Calculated gap between filled and empty levels and maximum atomic spin moment of point defects in crystals that contain zinc

The gap between filled and empty levels and maximum atomic spin moment of 10 point defects in crystals that contain zinc were calculated with r2SCANh in VASP and are tabulated below. The crystal structures were relaxed beforehand with r2SCAN.

```
crystal     crystal structure                                      defect  gap between filled and empty levels (eV)  max. spin moment of an atom (μB)
ZnAg2I4                Pmn2_1                  Fe-doped, cell of 28 atoms                                      2.39                               3.5
MgZnSiO4                   Cm                  Ga-doped, cell of 28 atoms                                      1.22                               0.7
Zn2Ni3O8               P6_3mc           Zn interstitial, cell of 27 atoms                                      1.04                               0.9
Cu2ZnSnSe4                I-4                  Mo-doped, cell of 32 atoms                                      0.96                               1.7
Zn2BeS3                  P3m1                                      25% In                                      0.15                               0.2
ZnO                  wurtzite                  Ag-doped, cell of 36 atoms                                      0.00                               0.3
Sr4MgZnN4                Cmmm  Sr vacancy (site 2 of 2), cell of 29 atoms                                      0.00                               0.5
ZnGeP2                  P-4m2                Zn vacancy, cell of 31 atoms                                      0.00                               0.0
Zn4GeSnO8               F-43m         Sn-on-Zn antisite, cell of 28 atoms                                      0.00                               0.0
ZnCdO2                   P3m1  Cd vacancy (site 1 of 3), cell of 35 atoms                                      0.00                               0.4
```

The maximum atomic spin moment broadly follows the gap between filled and empty levels: crystals whose gap between filled and empty levels is larger mostly have a larger maximum atomic spin moment. The tendency does not hold for Zn2BeS3 with 25% In and the Sr vacancy in Sr4MgZnN4: the gap between filled and empty levels of Zn2BeS3 with 25% In is larger (0.15 eV against 0.00 eV), while its maximum atomic spin moment is smaller (0.2 μB against 0.5 μB).